The table below lists the mean nearest-neighbour distance, density of states near the Fermi level and formation energy of 16 crystals that contain gold, all calculated with rev-vdW-DF2 in VASP.

<table>
<tr><th>crystal</th><th>structure</th><th>mean nearest-neighbour distance (Å)</th><th>DOS within 0.2 eV of the Fermi level (states/eV per atom)</th><th>formation energy (eV/atom)</th></tr>
<tr><td>ScAuAsCl</td><td>P3m1</td><td>2.58</td><td>0.84</td><td>−0.714</td></tr>
<tr><td>CoAuBi4</td><td>C2/m</td><td>2.90</td><td>0.61</td><td>0.148</td></tr>
<tr><td>LiAuMoCl6</td><td>R3</td><td>2.41</td><td>0.55</td><td>−0.997</td></tr>
<tr><td>InAu2Pd</td><td>Pmmm</td><td>2.90</td><td>0.47</td><td>−0.272</td></tr>
<tr><td>Au4GeC2</td><td>R3m</td><td>2.29</td><td>0.45</td><td>1.160</td></tr>
<tr><td>Au2Ge2Te5</td><td>P-3m1</td><td>2.90</td><td>0.41</td><td>−0.053</td></tr>
<tr><td>AlAuAsCl</td><td>P3m1</td><td>2.51</td><td>0.41</td><td>−0.115</td></tr>
<tr><td>InAuIN</td><td>R3m</td><td>2.53</td><td>0.34</td><td>0.374</td></tr>
<tr><td>GaAuIN</td><td>R3m</td><td>2.51</td><td>0.34</td><td>0.131</td></tr>
<tr><td>AlAuIN</td><td>R3m</td><td>2.47</td><td>0.33</td><td>−0.319</td></tr>
<tr><td>CuAu7</td><td>Fm-3m</td><td>2.88</td><td>0.31</td><td>0.001</td></tr>
<tr><td>InCuAu2</td><td>Pmmm</td><td>2.87</td><td>0.30</td><td>−0.073</td></tr>
<tr><td>AgAuB2C2</td><td>P-3m1</td><td>1.97</td><td>0.23</td><td>0.329</td></tr>
<tr><td>Lu2AlAuSe5</td><td>P3m1</td><td>2.69</td><td>0.16</td><td>−1.078</td></tr>
<tr><td>Au2ICl</td><td>Amm2</td><td>2.74</td><td>0.15</td><td>−0.017</td></tr>
<tr><td>Y2AlAuSe5</td><td>P3m1</td><td>2.71</td><td>0.14</td><td>−1.107</td></tr>
</table>

No crystal here goes above the density of states near the Fermi level of ScAuAsCl, which is 0.84 states/eV per atom, or below that of Y2AlAuSe5, which is 0.14 states/eV per atom. In this table, the formation energy and the density of states near the Fermi level show no clear relation to each other.